This table summarises the formation energy and volume per atom of 12 crystals that contain tungsten. Each value comes from a PBE+D3(BJ) calculation run in GPAW.

<table>
<tr><th>crystal</th><th>structure</th><th>formation energy (eV/atom)</th><th>volume per atom (Å³)</th></tr>
<tr><td>WMo3TeSe7</td><td>P3m1</td><td>−0.59</td><td>20.213</td></tr>
<tr><td>W3MoSe6S2</td><td>Pm</td><td>−0.69</td><td>19.137</td></tr>
<tr><td>ReWMo2S8</td><td>Pm</td><td>−0.85</td><td>17.075</td></tr>
<tr><td>Re2W2SeS7</td><td>P3m1</td><td>−0.65</td><td>17.379</td></tr>
<tr><td>ReW3Te6Se2</td><td>Pm</td><td>−0.14</td><td>23.709</td></tr>
<tr><td>WMoS4</td><td>Cm</td><td>−0.99</td><td>17.276</td></tr>
<tr><td>NbWMo2S8</td><td>P-6m2</td><td>−1.04</td><td>17.588</td></tr>
<tr><td>W3SeS5</td><td>Cm</td><td>−0.90</td><td>17.797</td></tr>
<tr><td>Ta2WMoO11</td><td>R3m</td><td>−2.40</td><td>15.729</td></tr>
<tr><td>HfVW2S8</td><td>Pmm2</td><td>−1.02</td><td>18.072</td></tr>
<tr><td>W3SnSe4S4</td><td>Pmm2</td><td>−0.47</td><td>20.067</td></tr>
<tr><td>NbWSeS3</td><td>Pmm2</td><td>−0.98</td><td>18.625</td></tr>
</table>

There is a broad tendency for a higher formation energy to go with a larger volume per atom. For ReWMo2S8 and HfVW2S8 the pattern is reversed: ReWMo2S8 has the higher formation energy (−0.85 eV/atom vs −1.02 eV/atom) but the smaller volume per atom (17.075 Å³ vs 18.072 Å³).

The volume per atom ranges from 15.729 Å³ for Ta2WMoO11 to 23.709 Å³ for ReW3Te6Se2. The 7 crystals that contain selenium have a mean volume per atom of 19.561 Å³, compared with 17.148 Å³ for the rest.